We calculated elastic constant C44, volume per atom and Young's modulus for 12 crystals that contain scandium. All values come from PBEsol calculations carried out in the unnamed plane-wave code.

```
crystal      structure  C44 (GPa)  volume per atom (Å³)  Young's modulus (GPa)
ScCuSe2          I-42d       10.6                23.514                     25
ScAg         CsCl type       48.9                19.335                     87
Sc4GaPt3          R-3m       29.6                17.596                    106
Sc3Al3Ga2Ru      P-62m       87.1                17.279                    168
Sc3Al3Ga2Ir      P-62m       95.0                17.275                    184
LiScNCl            R3m       20.6                13.777                    101
Y2ScGaN4           R3m       85.3                12.260                    211
ScAlBi2O6       P4/mmm       84.9                11.727                    249
Sc3InN4           R-3m      113.3                11.496                    330
Sc2AlIn2N5        R-3m      106.8                11.143                    300
ScN          rock salt      171.1                11.135                    398
Sc2FeCoO6           R3       91.0                10.267                    210
```

There is a general tendency for a higher elastic constant C44 to go with a higher Young's modulus. The comparison of Sc3Al3Ga2Ir with ScAlBi2O6 runs against the tendency: the elastic constant C44 of Sc3Al3Ga2Ir is higher (95.0 GPa against 84.9 GPa), whereas its Young's modulus is lower (184 GPa against 249 GPa). Among these crystals, ScN has the highest elastic constant C44, 171.1 GPa, and ScCuSe2 has the lowest, 10.6 GPa.